# Point defects in crystals that contain silicon: outward shift of the neighbours and gap between filled and empty levels

The table below lists the outward shift of the neighbours and gap between filled and empty levels of 10 point defects in crystals that contain silicon, all calculated with PBEsol in VASP 6.6.1.

| crystal | crystal structure | defect | mean outward shift of neighbours (Å) | gap between filled and empty levels (eV) |
|---|---|---|---|---|
| Cd2SiGeAs4 | I-4 | Ge vacancy, cell of 31 atoms | −0.6 | 0.00 |
| ScInSiGeO7 | P1 | O vacancy (site 5 of 7), cell of 32 atoms | −0.4 | 3.02 |
| Ru4Si3Ge | R3 | Ru vacancy (next to 1 Ge, 6 Ru and 6 Si), cell of 31 atoms | −0.1 | 0.00 |
| SiO2 | P4_2/mnm | O vacancy, +1.5% biaxial strain in the (001) plane, cell of 23 atoms | 0.0 | 3.55 |
| Zr3HfSi4S4 | I4mm | Zr vacancy (site 2 of 2), cell of 23 atoms | 0.0 | 0.00 |
| FeSi | P2_13 | Si-on-Fe antisite, cell of 32 atoms | 0.0 | 0.00 |
| TiSi3O8 | Cmmm | O vacancy (site 3 of 3), cell of 23 atoms | 0.0 | 0.28 |
| Si3GeSn2N8 | Pm | Ge-on-Si antisite (site 3 of 3), cell of 28 atoms | 0.1 | 1.90 |
| Si3Sn | P-4m2 | Sn-on-Si antisite (next to 4 Si), cell of 32 atoms | 0.2 | 0.16 |
| Mg2SiSnN4 | C2 | Mg-on-Si antisite, cell of 32 atoms | 0.3 | 0.00 |

Of all the crystals in the table, the Mg-on-Si antisite in Mg2SiSnN4 has the largest outward shift of the neighbours (0.3 Å) and the Ge vacancy in Cd2SiGeAs4 the smallest (−0.6 Å). For these crystals, the outward shift of the neighbours does not follow the gap between filled and empty levels in any obvious way. The 3 crystals that contain tin have a mean outward shift of the neighbours of 0.2 Å, compared with −0.2 Å for the others.